The table below lists the calculated maximum gap near the Fermi level and defect formation energy of 13 point defects in crystals that contain nitrogen. All values were obtained with r2SCAN+D3(BJ) in the unnamed code.

| crystal | crystal structure | defect | max. gap near the Fermi level (eV) | defect formation energy (eV) |
|---|---|---|---|---|
| GaN | wurtzite | Li interstitial, +2% biaxial strain in the (0001) plane, cell of 37 atoms | 2.097 | 2.132 |
| AgCNO | Cmcm | N-on-C antisite, cell of 32 atoms | 2.335 | 1.298 |
| Al2GaN3 | Cmc2_1 | Al-on-Ga antisite, cell of 48 atoms | 4.081 | -1.960 |
| YAl6GaIn4N12 | P1 | N vacancy (site 2 of 12), cell of 23 atoms | 1.897 | 4.325 |
| SiGe3Sn2N8 | R3m | Sn vacancy (6-fold site), cell of 27 atoms | 0.587 | 6.936 |
| ZrHf2N4 | Cmcm | Hf-on-Zr antisite, cell of 42 atoms | 0.229 | 0.035 |
| Ga4PN3 | P-43m | N-on-P antisite, cell of 64 atoms | 0.318 | -1.696 |
| AlB2PN2 | Cm | N vacancy (next to 2 B), cell of 35 atoms | 0.522 | 3.386 |
| AlBN2 | Pmc2_1 | H interstitial, cell of 65 atoms | 2.755 | 3.365 |
| Si2GeN4 | Imma | Ge vacancy, cell of 55 atoms | 1.430 | 7.046 |
| Ga3AsN2 | Cmc2_1 | Ga interstitial, cell of 37 atoms | 1.123 | 5.784 |
| AlIn5N6 | P3m1 | Al interstitial, cell of 37 atoms | 0.588 | 2.669 |
| KMgScN2 | P-4m2 | Mg vacancy, cell of 39 atoms | 1.588 | 4.809 |

The data give no clear sign that the defect formation energy depends on the maximum gap near the Fermi level in this set. With an almost equal maximum gap near the Fermi level, 0.587 eV for the Sn vacancy in SiGe3Sn2N8 and 0.588 eV for the Al interstitial in AlIn5N6, the two crystals still differ clearly in their defect formation energy: 6.936 eV against 2.669 eV.

The defects are neutral, and their energies refer to atoms exchanged with the pure elements.